We start with 12 crystals that contain sulfur. Their band gap, effective electron mass and effective hole mass were calculated with PBEsol in GPAW 26.7.0, and the table shows the results. Keep in mind that a different method, r2SCAN, was used to relax the crystal structures before these calculations were done. Unlike the other columns, the mean atomic mass needs no calculation of this kind, since it is fixed by the formula.

| crystal | band gap (eV) | electron mass (mₑ) | hole mass (mₑ) | mean atomic mass (u) |
|---|---|---|---|---|
| TeSO6 (R-3) | 1.348 | 0.50 | 2.1 | 32.0 |
| In2TeS4 (I4/m) | 1.335 | 0.29 | 2.0 | 69.4 |
| ZrSnS4 (I-4) | 1.304 | 0.65 | 1.2 | 56.4 |
| BaTiS3 (P3m1) | 0.637 | 0.82 | 0.9 | 56.3 |
| LiNbS3 (R3c) | 0.785 | 0.75 | 0.8 | 39.2 |
| CaCu2SiSeS3 (Cm) | 1.382 | 0.24 | 0.7 | 46.3 |
| Na2BeSnS4 (I-4) | 2.322 | 0.35 | 0.6 | 37.7 |
| Li2In2SeS3 (C2) | 1.960 | 0.26 | 0.6 | 52.3 |
| AlCuSeS (P-4) | 1.290 | 0.16 | 0.5 | 50.4 |
| ZnGa2S4 (I-4) | 2.325 | 0.22 | 0.5 | 47.6 |
| Zn2BeS3 (P3m1) | 2.667 | 0.21 | 0.4 | 39.3 |
| Zn3CdHg2S6 (Cm) | 0.597 | 0.09 | 0.2 | 75.2 |

Crystals with a larger effective electron mass tend to have a larger effective hole mass as well, although the trend is not strict. BaTiS3 and TeSO6 are an example that does not fit. Although the effective electron mass of BaTiS3 is larger (0.82 mₑ, versus 0.50 mₑ for TeSO6), its effective hole mass is smaller (0.9 mₑ, versus 2.1 mₑ). The effective electron mass is largest for BaTiS3 (0.82 mₑ) and smallest for Zn3CdHg2S6 (0.09 mₑ). A word of caution: calculations like these say nothing about whether every crystal here can be made, and some of them are known only on paper.